This log entry collects the effective electron mass and minimum direct gap of 9 crystals that contain titanium, calculated at the AM05 level in VASP. Structures were relaxed beforehand with PBEsol.

| crystal | structure | electron mass (mₑ) | minimum direct gap (eV) |
|---|---|---|---|
| Ba2CaTi3O9 | Cmmm | 0.54 | 1.883 |
| Li2TiWO6 | P4/m | 0.48 | 1.922 |
| BaSrTi2O6 | P4/mmm | 0.56 | 1.982 |
| ZrTiPb2O6 | P4mm | 0.84 | 2.061 |
| BaSrTi2O6 | P4mm | 0.57 | 2.218 |
| Cs4TiSnCl12 | P4/mmm | 3.33 | 2.319 |
| Sr3Zr2TiO9 | Cmmm | 0.65 | 2.821 |
| TiO2 | C2/m | 1.98 | 2.960 |
| TiO2 | P6_422 | 1.15 | 3.464 |

Sorting by effective electron mass roughly sorts by minimum direct gap as well, with a larger effective electron mass usually meaning a larger minimum direct gap. Not every pair follows the tendency. The effective electron mass of Cs4TiSnCl12 is larger than that of TiO2 (P6_422) (3.33 mₑ versus 1.15 mₑ), while its minimum direct gap of 2.319 eV is smaller than the 3.464 eV of TiO2 (P6_422). At the top of the range sits TiO2 (P6_422), with a minimum direct gap of 3.464 eV. Ba2CaTi3O9 is at the bottom with 1.883 eV.